For 8 crystals of space group R3m we have calculated the band gap, minimum optical phonon frequency and mean nearest-neighbour distance with PBE, and the runs were done in VASP 6.6.1. The results are tabulated below. The column of mean atomic mass comes from the chemical formula, not from the calculations.

| crystal | mean atomic mass (u) | band gap (eV) | min. optical phonon at Γ (cm⁻¹) | mean nearest-neighbour distance (Å) |
|---|---|---|---|---|
| ZrTiSn2O6 | 47.25 | 2.1 | 59 | 2.016 |
| Ga4InN5 | 46.37 | 0.5 | 66 | 1.978 |
| AlAuN2 | 62.99 | 0.0 | 104 | 1.965 |
| MgGeSeS | 51.99 | 0.9 | 65 | 2.680 |
| VInC2 | 47.45 | 0.6 | 130 | 1.960 |
| SnPbTeSe | 133.12 | 0.2 | 21 | 3.099 |
| GaAlN2 | 31.18 | 2.5 | 178 | 1.918 |
| In5SbAsP3 | 86.37 | 0.0 | 26 | 2.624 |

There is a general tendency in the table for a higher mean atomic mass to go with a smaller band gap, although it does not hold for every pair. Compare MgGeSeS and Ga4InN5. Although MgGeSeS has the higher mean atomic mass (51.99 u, with 46.37 u for Ga4InN5), its band gap is larger, at 0.9 eV against 0.5 eV. With a mean atomic mass of 47.25 u, ZrTiSn2O6 is very near Ga4InN5 at 46.37 u. The band gap is another matter: 2.1 eV against 0.5 eV.

As is usual with PBE, the band gaps here are likely smaller than measured ones.